This table contains calculated c-axis product of resistivity and mean free path and Young's modulus for 8 crystals that contain hafnium. Method: r2SCAN. Code: unnamed code.

```
crystal	structure	c-axis product of resistivity and mean free path (×10⁻¹⁶ Ω m²)	Young's modulus (GPa)
HfTi2C3	I4/mmm	24.8	449.78
Hf2TiC2N	P-3m1	29.4	476.73
ZrHfCN	P3m1	8.3	377.00
HfTiGe2	P4/mmm	34.1	124.76
Zr2HfN3	P-3m1	8.1	403.35
HfTiN2	P4/mmm	6.3	450.84
Zr2HfC2N	P3m1	27.5	447.11
ZrHfN2	P4/mmm	6.6	404.92
```

HfTiGe2 has the largest c-axis product of resistivity and mean free path in the table, 34.1 ×10⁻¹⁶ Ω m². The smallest is that of HfTiN2, 6.3 ×10⁻¹⁶ Ω m². Within this set, the Young's modulus gives no useful indication of the c-axis product of resistivity and mean free path. Similar Young's modulus does not imply similar c-axis product of resistivity and mean free path: HfTi2C3 and HfTiN2 have values of Young's modulus of 449.78 GPa and 450.84 GPa, yet values of c-axis product of resistivity and mean free path of 24.8 ×10⁻¹⁶ Ω m² and 6.3 ×10⁻¹⁶ Ω m². Within the table, the 4 crystals that contain zirconium show a mean c-axis product of resistivity and mean free path of 12.6 ×10⁻¹⁶ Ω m², compared with 23.6 ×10⁻¹⁶ Ω m² for those that do not.